Point defects in crystals that contain gallium: computed maximum shift of a host atom and defect formation energy

Using GPAW at the LDA level, we obtain the maximum shift of a host atom and defect formation energy of 13 point defects in crystals that contain gallium, listed in the table.

| crystal | crystal structure | defect | max. shift of a host atom (Å) | defect formation energy (eV) |
|---|---|---|---|---|
| Ga2Cu | P4/mmm | Cu-on-Ga antisite, cell of 24 atoms | 0.2 | 0.13 |
| AlGa3Sb2As2 | P3m1 | Sb vacancy (site 2 of 2), cell of 31 atoms | 0.5 | 2.29 |
| GaBSbAs | R3m | As vacancy, cell of 27 atoms | 0.5 | 2.52 |
| AlGa2InS6 | R3 | S vacancy (site 2 of 2), cell of 29 atoms | 1.0 | 2.46 |
| GaAs | zinc blende | As-on-Ga antisite, cell of 32 atoms | 0.1 | 1.49 |
| GaAlAs2 | Cm | As vacancy (site 1 of 4), cell of 35 atoms | 0.5 | 3.47 |
| GaInAs2 | P-4m2 | In-on-Ga antisite, cell of 32 atoms | 0.1 | 0.18 |
| Al2GaP3 | P3m1 | P vacancy (next to 4 Al), cell of 23 atoms | 0.4 | 3.98 |
| Al4Ga2As3P3 | Pm | Al vacancy (site 2 of 4), cell of 23 atoms | 0.3 | 4.03 |
| AlGa3Sb4 | R3m | Sb vacancy (site 3 of 4), cell of 31 atoms | 0.9 | 2.79 |
| Al4GaAsP4 | Cm | Ga interstitial, cell of 31 atoms | 0.2 | 3.01 |
| GaBAsP | R3m | B-on-As antisite, −1.2% biaxial strain in the (0001) plane, cell of 28 atoms | 0.4 | 2.54 |
| KGa3 | I-4m2 | K vacancy (19-fold site), cell of 23 atoms | 0.7 | 1.10 |

Averaging over the 8 crystals that contain arsenic, we obtain a maximum shift of a host atom of 0.3 Å. The remaining crystals average 0.6 Å. We find no clear connection between the maximum shift of a host atom and the defect formation energy here. We treat all defects as neutral and compute their energies for atoms exchanged with the pure elements.